# The electron affinity, ionisation energy and minimum direct gap of films that contain arsenic

For 6 films that contain arsenic, the electron affinity, ionisation energy and minimum direct gap were calculated with WC using PySCF 2.15.1, and the results are collected in the following table. The crystal structures had been relaxed beforehand with r2SCAN.

| crystal | crystal structure | film | electron affinity (eV) | ionisation energy (eV) | minimum direct gap (eV) |
|---|---|---|---|---|---|
| InAs(110) | zinc blende | 6.5 Å | 4.393 | 4.8 | 0.9 |
| CdSnAs2(110) | I-42d | 8.7 Å | 4.165 | 4.8 | 0.8 |
| AlTlAsP(11-20) | P3m1 | 8.2 Å | 4.101 | 5.1 | 1.1 |
| Al2SbAs(11-20) | R3m | 8.4 Å | 4.095 | 5.0 | 1.3 |
| In3Sb2As(100) | I-4m2 | 9.0 Å | 3.930 | 4.5 | 0.6 |
| Al2InAs3(11-20) | P3m1 | 4.1 Å | 3.562 | 5.4 | 2.0 |

On the whole, a higher ionisation energy goes with a larger minimum direct gap in this table. Against this trend, AlTlAsP(11-20) has a higher ionisation energy than Al2SbAs(11-20) (5.1 eV and 5.0 eV), but a minimum direct gap that is smaller, 1.1 eV as opposed to 1.3 eV. The 3 crystals that contain aluminium have a mean minimum direct gap of 1.5 eV, the others one of 0.8 eV.